# Calculated volume per atom and formation energy for crystals that contain antimony

SevenNet-0 calculations in SevenNet supply the volume per atom and formation energy for the 11 crystals that contain antimony of this table. Mean atomic masses come from the chemical formulas, not from the calculations.

| crystal | volume per atom (Å³) | formation energy (eV/atom) | mean atomic mass (u) |
|---|---|---|---|
| Si3Sb4 (P6_3) | 32.646 | 0.3456 | 81.6 |
| BaCrSb2 (I4/mmm) | 30.057 | −0.4641 | 108.2 |
| GaInSbAs (Pm) | 29.856 | −0.1840 | 95.3 |
| GaSb (Pa-3) | 27.180 | −0.0539 | 95.7 |
| NaSbS2 (C2/c) | 25.135 | −0.6844 | 52.2 |
| HfRuSb (half-Heusler) | 21.652 | 0.0196 | 133.8 |
| ScPdSb (half-Heusler) | 21.539 | −1.0534 | 91.0 |
| KSbF6 (P4_2/mcm) | 17.640 | −2.5510 | 34.4 |
| SbO2F (P4_2/mmc) | 15.123 | −1.4063 | 43.2 |
| Mn4Co8PbSb3 (Pm-3m) | 13.698 | −0.0292 | 79.0 |
| Nb2SbO7F (Amm2) | 12.668 | −2.1739 | 39.9 |

Si3Sb4 has the highest formation energy in the table (0.3456 eV/atom). The lowest belongs to KSbF6 (−2.5510 eV/atom). In most cases, a crystal with a higher formation energy also has a higher mean atomic mass. One exception is Si3Sb4. It has a higher formation energy than BaCrSb2, 0.3456 eV/atom against −0.4641 eV/atom, but a lower mean atomic mass, 81.6 u against 108.2 u. A mean formation energy of −2.0437 eV/atom holds for the 3 crystals that contain fluorine, and one of −0.2630 eV/atom for the others.

These calculations say nothing about whether every crystal listed can be made, and some are known only on paper.